**Results for crystals of space group P4/mmm that contain iron: density and mean nearest-neighbour distance**

Using LAK in VASP 6.6.1, we computed the density and mean nearest-neighbour distance of 7 crystals of space group P4/mmm that contain iron. The table summarizes these results.

| crystal | density (g/cm³) | mean nearest-neighbour distance (Å) |
|---|---|---|
| Fe3Ni2Pt | 10.35 | 2.5728 |
| Fe3Pd2Pt | 10.93 | 2.7213 |
| MnFe | 8.68 | 2.4648 |
| Fe3Co2Pt | 10.29 | 2.5347 |
| FeNiSi4 | 4.83 | 2.3175 |
| Ba2TaFeO6 | 7.29 | 2.1648 |
| FeSi2 | 5.02 | 2.3419 |

A larger mean nearest-neighbour distance usually goes with a higher density in this set. FeNiSi4 and Ba2TaFeO6 run against this trend. FeNiSi4 has the larger mean nearest-neighbour distance (2.3175 Å against 2.1648 Å). Yet its density is lower (4.83 g/cm³ against 7.29 g/cm³).